# Calculated effective hole mass, minimum direct gap and effective electron mass of single layers

For this report, the effective hole mass, minimum direct gap and effective electron mass of 7 single layers were calculated with LDA using GPAW 26.7.0, and the results are collected in the following table. All calculations were done on structures that had previously been relaxed with r2SCAN+rVV10.

```
crystal,hole mass (mₑ),minimum direct gap (eV),electron mass (mₑ)
SnPbTe2,0.1,0.89,0.10
Sn2SeS,0.1,1.40,0.13
WTe2,0.4,1.07,0.30
GeSnSb4Te8,0.4,0.78,0.10
Ge5Sn3Se4S4,0.5,1.20,0.29
BN,0.6,4.51,0.81
MoTeSe,0.8,1.28,0.59
```

The mean effective hole mass of the other crystals is 0.6 mₑ, while the 4 that contain tin reach a mean of 0.3 mₑ. In most cases, the crystals with a larger effective electron mass are also the ones whose effective hole mass is larger, so the two properties tend to rise together. One exception can be seen when comparing Sn2SeS with GeSnSb4Te8. Although Sn2SeS has the larger effective electron mass (0.13 mₑ against 0.10 mₑ), its effective hole mass of 0.1 mₑ is smaller than that of GeSnSb4Te8, which is 0.4 mₑ.